17 crystals of space group Amm2 with their band gaps, calculated with HSE06 in VASP 6.6.1. Crystal structures relaxed with r2SCAN before these calculations. Unlike the other columns, mean atomic mass follows directly from the formula.

| crystal | band gap (eV) | mean atomic mass (u) |
|---|---|---|
| CuAgC4N6 | 3.73 | 25.29 |
| Sc5GaN6 | 1.84 | 31.55 |
| Si7Sn | 0.74 | 39.41 |
| Mg3CdSeS3 | 2.98 | 45.06 |
| Zr3HfO8 | 5.81 | 48.35 |
| Ti2SnPbO6 | 2.63 | 51.76 |
| Al4SbAs3 | 1.50 | 56.81 |
| VWB2 | 0.00 | 64.10 |
| SiGe7 | 0.82 | 67.06 |
| Al2Ga2SbAs3 | 0.88 | 67.49 |
| Cu6SbAsSe8 | 0.00 | 75.61 |
| Ga4SbAs3 | 0.60 | 78.18 |
| Al2In2SbAs3 | 0.60 | 78.77 |
| AlCd2AgSe4 | 0.29 | 84.44 |
| Ga4Sb3As | 0.21 | 89.89 |
| AlGaIn2Sb3As | 0.55 | 95.82 |
| In12FeOs3 | 0.75 | 125.27 |

The band gap of Si7Sn (0.74 eV) is close to that of In12FeOs3 (0.75 eV), while their mean atomic mass differs clearly, 39.41 u against 125.27 u. Where band gap is larger, mean atomic mass is mostly lower. For In12FeOs3 the band gap is larger than for VWB2 (0.75 eV, 0.00 eV), but the mean atomic mass is higher (125.27 u, 64.10 u).